The table lists outward shift of the neighbours, maximum shift of a host atom and defect formation energy for 18 point defects in crystals that contain tungsten, calculated with rev-vdW-DF2 in VASP.

```
crystal,crystal structure,defect,mean outward shift of neighbours (Å),max. shift of a host atom (Å),defect formation energy (eV)
NbWSe4,P-6m2,"Nb-on-W antisite, cell of 24 atoms",0.03,0.0,-0.982
NbW3SeS7,P3m1,"S vacancy (site 3 of 7), cell of 35 atoms",-0.03,0.0,3.571
WMoTe3Se,P3m1,"Se-on-Te antisite (site 2 of 3), cell of 24 atoms",-0.04,0.0,-0.599
W2Mo2Te3Se5,P3m1,"Se vacancy (site 4 of 5), cell of 35 atoms",-0.06,0.1,3.449
Nb2WMoS8,Pmm2,"Nb vacancy (site 2 of 2), cell of 23 atoms",0.02,0.1,5.599
TaWSe4,P-6m2,"W vacancy, cell of 23 atoms",0.02,0.1,4.492
NbW2MoS8,Pmm2,"S-on-W antisite (site 1 of 2), cell of 24 atoms",0.05,0.1,5.402
TaWMoS6,Cm,"S vacancy (site 4 of 6), cell of 26 atoms",-0.01,0.1,3.280
WMo3Te6Se2,Pmm2,"Se vacancy, cell of 23 atoms",-0.03,0.1,3.306
W2TeSe3,P3m1,"Se vacancy (site 1 of 3), cell of 23 atoms",-0.08,0.1,3.360
WMo3Te5Se3,P3m1,"Mo-on-Se antisite (site 2 of 3), cell of 36 atoms",-0.09,0.1,4.835
WMoTe3S,P3m1,"Te vacancy (site 1 of 3), cell of 23 atoms",-0.10,0.1,2.383
WMoO4,P-6m2,"W vacancy, +2% biaxial strain in the (0001) plane, cell of 23 atoms",0.10,0.1,5.091
NbWTeSe3,P3m1,"Te vacancy, cell of 23 atoms",-0.12,0.2,2.576
WTe2,P6_3/mmc,"W-on-Te antisite, cell of 24 atoms",-0.27,0.3,4.626
WMoTeSe3,P3m1,"Se-on-W antisite, cell of 24 atoms",0.20,0.4,3.510
NbWTe2Se2,P-6m2,"Se vacancy, cell of 23 atoms",0.21,0.5,2.574
W3MoTe3Se5,P3m1,"Te-on-W antisite (site 2 of 3), cell of 36 atoms",0.30,0.6,3.234
```

Sorting by defect formation energy gives no recognizable pattern in outward shift of the neighbours. Averaged over the 12 crystals that contain selenium, the defect formation energy is 2.777 eV. The remaining entries average 4.397 eV.

The defects carry no charge. Each energy assumes atoms are exchanged with the pure elements.